**Table of Young's modulus, band gap, Poisson's ratio and transverse speed of sound for crystals that contain zirconium**

Below you find the Young's modulus, band gap, Poisson's ratio and transverse speed of sound of 18 crystals that contain zirconium. None of these values were measured. They were calculated with GFN1-xTB in tblite.

| crystal | Young's modulus (GPa) | band gap (eV) | Poisson's ratio | transverse speed of sound (km/s) |
|---|---|---|---|---|
| Zr2HfWS8 (C2/m) | 31.8 | 0.000 | 0.2811 | 1.598 |
| Zr3HfSe7S (C2) | 55.1 | 0.541 | 0.2700 | 1.981 |
| ZrSe2 (P2_1/c) | 66.1 | 0.564 | 0.2590 | 2.104 |
| ZrSe2 (I4_1/amd) | 65.6 | 0.480 | 0.2647 | 2.209 |
| ZrSe2 (Pca2_1) | 78.3 | 0.442 | 0.2928 | 2.243 |
| ZrWS4 (Pc) | 79.9 | 0.000 | 0.2982 | 2.308 |
| ZrSe2 (Pa-3) | 94.0 | 0.174 | 0.2900 | 2.488 |
| ZrS2 (fluorite) | 77.7 | 0.000 | 0.3380 | 2.627 |
| ZrSi3Ge3C (P3m1) | 78.2 | 0.367 | 0.3515 | 2.680 |
| ZrS2 (Pca2_1) | 87.9 | 0.667 | 0.2928 | 2.838 |
| ZrSi4GeN8 (I-4) | 141.1 | 2.094 | 0.3679 | 3.544 |
| ZrSi5N8 (Pm) | 141.2 | 1.580 | 0.3464 | 3.931 |
| ZrSi5N8 (I-4) | 161.5 | 1.845 | 0.3613 | 4.007 |
| ZrSi3C4 (Amm2) | 183.8 | 1.216 | 0.3232 | 4.319 |
| ZrSi4GeN8 (F-43m) | 251.6 | 1.958 | 0.2944 | 4.540 |
| ZrSi5N8 (F-43m) | 257.3 | 2.048 | 0.3003 | 4.835 |
| ZrSi5C6 (P31m) | 224.7 | 1.326 | 0.2984 | 4.969 |
| ZrSi5N8 (R-3m) | 365.6 | 1.290 | 0.2317 | 5.876 |

The table contains 6 crystals that contain nitrogen. For these, the mean band gap comes to 1.802 eV. For all others it comes to 0.481 eV. A pattern appears when we sort by Young's modulus. As the Young's modulus becomes higher, the band gap mostly becomes larger. Some crystals may break the pattern. Be careful with this trend. For ZrWS4, the Young's modulus is 79.9 GPa and the band gap is 0.000 eV. For Zr3HfSe7S, the Young's modulus is 55.1 GPa and the band gap is 0.541 eV. Here the higher Young's modulus comes with a band gap that is smaller.